**Crystals that contain tungsten and their Poisson's ratio, density and Debye temperature**

We calculated Poisson's ratio, density and Debye temperature for 8 crystals that contain tungsten with PET-OMat-S, using UPET 0.3.1, and put the results in the table below.

```
crystal	Poisson's ratio	density (g/cm³)	elastic Debye temperature (K)
Co3Ni3W2 (Amm2)	0.30	12.789	439.6
Ti2TaAl2W3 (C2)	0.32	11.312	331.9
NbW8 (I4/mmm)	0.30	17.621	349.3
HfTi2WSi4 (Pm)	0.26	7.769	467.2
AlW3C2 (P6_3/mmc)	0.31	13.327	394.4
ZrW3N4 (C2/m)	0.37	13.360	378.3
Hf2TaW2C5 (C2/m)	0.24	14.061	515.6
WMoB (P3m1)	0.30	12.384	447.0
```

Poisson's ratio and Debye temperature mostly pull in opposite directions in this table. AlW3C2 and NbW8 don't follow the trend. The Poisson's ratio of AlW3C2 is 0.31, that of NbW8 0.30, yet AlW3C2 has the higher Debye temperature: 394.4 K against 349.3 K.